**Crystals of three elements and their effective electron mass, volume per atom and elastic constant C11**

Below, 14 crystals of three elements are listed together with their effective electron mass, volume per atom and elastic constant C11. All values were obtained from calculations with r2SCAN in the unnamed code.

```
crystal         structure  electron mass (mₑ)  volume per atom (Å³)  C11 (GPa)
Si4GeC5              P3m1                 0.4                 10.64      508.7
Sc2InN3            I4/mmm                 0.3                 11.82      409.7
BaTiO3                R3m                 1.3                 13.02      260.5
SrTiO3                R3m                 0.7                 11.96      309.8
BaSiO3   cubic perovskite                 0.3                 10.89      289.8
Sc2AlN3            I4/mmm                 0.3                 10.49      455.1
TaAgO3   cubic perovskite                 0.4                 12.40      463.5
ScIn3C3          P6_3/mmc                 0.1                 15.46      258.1
KLuTe2               R-3m                 0.5                 34.45       64.7
CdSbO3                 R3                 1.0                 13.52      182.6
Si4SnC5              P3m1                 0.4                 11.42      444.5
GaIn6P7                R3                 0.1                 24.89      127.3
LuIn3C3          P6_3/mmc                 0.1                 15.97      267.5
KTaO3    cubic perovskite                 0.4                 12.71      462.1
```

A general tendency is observed for the volume per atom to fall as the elastic constant C11 rises. An exception is formed by KTaO3 and BaSiO3: KTaO3 has the higher elastic constant C11 (462.1 GPa against 289.8 GPa), yet its volume per atom is larger (12.71 Å³ against 10.89 Å³). Values of elastic constant C11 extend from 64.7 GPa, calculated for KLuTe2, up to 508.7 GPa, calculated for Si4GeC5.